# Debye temperature and bulk modulus of crystals that contain vanadium

I ran SevenNet-0 calculations in SevenNet for 15 crystals that contain vanadium. The table gives their Debye temperature and bulk modulus.

| crystal | elastic Debye temperature (K) | bulk modulus (GPa) |
|---|---|---|
| Na2V3Cl8 (R-3m) | 196.5 | 22.01 |
| V3Sb7 (Im-3m) | 193.5 | 70.63 |
| Na2V3MnO8 (R3) | 415.9 | 94.84 |
| V4Fe4BiSb3 (P-43m) | 156.0 | 113.48 |
| LuYV2O8 (I-4) | 443.3 | 142.90 |
| V2MnGa2Ni3 (Pn-3m) | 150.8 | 164.63 |
| VWSi2 (Pmc2_1) | 320.8 | 194.16 |
| TaVIr2O8 (Cmm2) | 380.0 | 217.93 |
| V2Mo (P6_3/mmc) | 256.3 | 218.72 |
| V6CN2 (P312) | 532.3 | 233.89 |
| HfVWC2 (R3m) | 382.3 | 267.47 |
| Zr2VCN2 (P-3m1) | 426.7 | 270.97 |
| ZrVN2 (P4/mmm) | 503.5 | 307.41 |
| Ta2NbVN4 (Amm2) | 529.7 | 341.27 |
| VWN2 (P-3m1) | 543.8 | 373.55 |

Crystals with a higher Debye temperature mostly have a higher bulk modulus as well. It is a tendency, not a strict rule. Against this, Na2V3MnO8 has a higher Debye temperature than V2Mo (415.9 K against 256.3 K). Its bulk modulus, 94.84 GPa, is lower than that of V2Mo, 218.72 GPa.